# Calculated effective hole mass and band gap of crystals that contain molybdenum

Listed here are the effective hole mass and band gap of 9 crystals that contain molybdenum. Each value was computed with PBEsol in CP2K. The structures were not relaxed with the method used here. They were relaxed with PBE+D3(BJ) first.

<table>
<tr><th>crystal</th><th>hole mass (mₑ)</th><th>band gap (eV)</th></tr>
<tr><td>MoTeSe (P-6m2)</td><td>0.749</td><td>0.58</td></tr>
<tr><td>W2Mo2Se7S (Cm)</td><td>0.854</td><td>0.72</td></tr>
<tr><td>W3MoSe8 (Pmm2)</td><td>0.844</td><td>0.77</td></tr>
<tr><td>WMo2S6 (P3m1)</td><td>0.657</td><td>0.75</td></tr>
<tr><td>W3MoSe8 (P-6m2)</td><td>0.864</td><td>0.76</td></tr>
<tr><td>MoTeSe (R3m)</td><td>0.963</td><td>0.52</td></tr>
<tr><td>WMoTe2S2 (Cm)</td><td>0.837</td><td>0.41</td></tr>
<tr><td>WMoSe2S2 (P-6m2)</td><td>0.716</td><td>0.56</td></tr>
<tr><td>Mo4Se7S (Cm)</td><td>0.847</td><td>0.68</td></tr>
</table>

No clear link between effective hole mass and band gap appears in these data.